Screening of point defects in crystals that contain iron by maximum atomic spin moment and gap between filled and empty levels

Using the unnamed code with r2SCAN+rVV10, we computed the maximum atomic spin moment and gap between filled and empty levels for a set of 9 point defects in crystals that contain iron, listed in the table that follows. Before these calculations, all structures had been relaxed with r2SCAN.

<table>
<tr><th>crystal</th><th>crystal structure</th><th>defect</th><th>max. spin moment of an atom (μB)</th><th>gap between filled and empty levels (eV)</th></tr>
<tr><td>CrFeO3</td><td>R-3</td><td>Cd-doped, cell of 40 atoms</td><td>3.78</td><td>0.00</td></tr>
<tr><td>BiFeO3</td><td>R3c</td><td>Fe vacancy, cell of 39 atoms</td><td>3.77</td><td>0.56</td></tr>
<tr><td>KFeSe2</td><td>C2/c</td><td>Co-doped, cell of 32 atoms</td><td>3.33</td><td>0.45</td></tr>
<tr><td>FeNiSb</td><td>R3m</td><td>Fe vacancy, cell of 23 atoms</td><td>3.32</td><td>0.00</td></tr>
<tr><td>CsFeS2</td><td>Immm</td><td>N-doped, cell of 32 atoms</td><td>3.30</td><td>0.23</td></tr>
<tr><td>LiLa2FeO6</td><td>R-3</td><td>S-doped, cell of 40 atoms</td><td>2.47</td><td>0.96</td></tr>
<tr><td>Nb2FePtSn2</td><td>I-42d</td><td>Nb vacancy, cell of 23 atoms</td><td>2.16</td><td>0.00</td></tr>
<tr><td>FePS</td><td>P2_1/c</td><td>Mn-doped, cell of 36 atoms</td><td>1.44</td><td>0.44</td></tr>
<tr><td>FeS2</td><td>Pnnm</td><td>Fe vacancy, cell of 47 atoms</td><td>0.62</td><td>0.22</td></tr>
</table>

Sorting by maximum atomic spin moment leaves the gap between filled and empty levels without a clear pattern.